The Sommerfeld coefficient and quasiparticle mass enhancement of crystals of space group Fm-3m

For 9 crystals of space group Fm-3m, the Sommerfeld coefficient and quasiparticle mass enhancement were calculated with PBEsol+DMFT, using w2dynamics, and the results are collected in the following table. All structures had already been relaxed with PBEsol. The calculations here used those structures. The calculations assume a paramagnet at 600 K.

| crystal | Sommerfeld coefficient γ (mJ/(K²·mol of atoms)) | mass enhancement |
|---|---|---|
| Mn3Fe | 23.253 | 3.432 |
| CoNi7 | 22.263 | 2.526 |
| Co7Pt | 14.102 | 2.309 |
| Co7Ni | 13.668 | 2.171 |
| FeRu7 | 4.009 | 1.506 |
| Mn8N | 3.745 | 1.939 |
| FeIr7 | 3.309 | 1.428 |
| Ga6Mo | 2.370 | 1.089 |
| Zn6Mo | 2.160 | 1.247 |

There is a trend here. As the quasiparticle mass enhancement goes up, the Sommerfeld coefficient tends to go up too. Expect some exceptions. Here is a case that breaks the rule. Mn8N has a quasiparticle mass enhancement of 1.939, FeRu7 one of 1.506. So the quasiparticle mass enhancement is larger for Mn8N. Its Sommerfeld coefficient is 3.745 mJ/(K²·mol of atoms), though, and that is smaller than 4.009 mJ/(K²·mol of atoms) for FeRu7.